# Calculated elastic constant C11, maximum zone-centre phonon frequency without LO shift and elastic constant C13 of crystals that contain cadmium

I calculated the elastic constant C11, maximum zone-centre phonon frequency without LO shift and elastic constant C13 for 8 crystals that contain cadmium with PET-MAD-S 1.6+D3(BJ), using UPET 0.3.1, and list the results below.

```
crystal,C11 (GPa),"max. phonon at Γ, no LO shift (cm⁻¹)",C13 (GPa)
CdPtCl6 (R-3m),12.28,341.82,8.5
Zn2Cd3Te5 (R3m),67.67,194.32,28.1
CdHg4Te5 (R3m),58.67,151.12,29.8
Zn2CdHgSe4 (R3m),82.63,229.89,37.2
Be3CdSeS3 (P3m1),131.77,655.30,41.4
BaCd2SeC (P3m1),95.61,437.72,41.8
Cd7Se3S4 (R3m),79.17,297.79,42.5
CdCu2SiSe4 (I-42m),87.66,404.15,56.5
```

I see a general tendency for elastic constant C11 and maximum zone-centre phonon frequency without LO shift to increase together. Zn2Cd3Te5 goes against this. Its elastic constant C11 is higher than that of CdPtCl6 (67.67 GPa against 12.28 GPa), yet its maximum zone-centre phonon frequency without LO shift is lower (194.32 cm⁻¹ against 341.82 cm⁻¹). Averaged over the 5 crystals that contain selenium, the maximum zone-centre phonon frequency without LO shift is 404.97 cm⁻¹. For the rest it is 229.09 cm⁻¹.

I cannot tell from these calculations whether every crystal listed can be made, and some are known only on paper.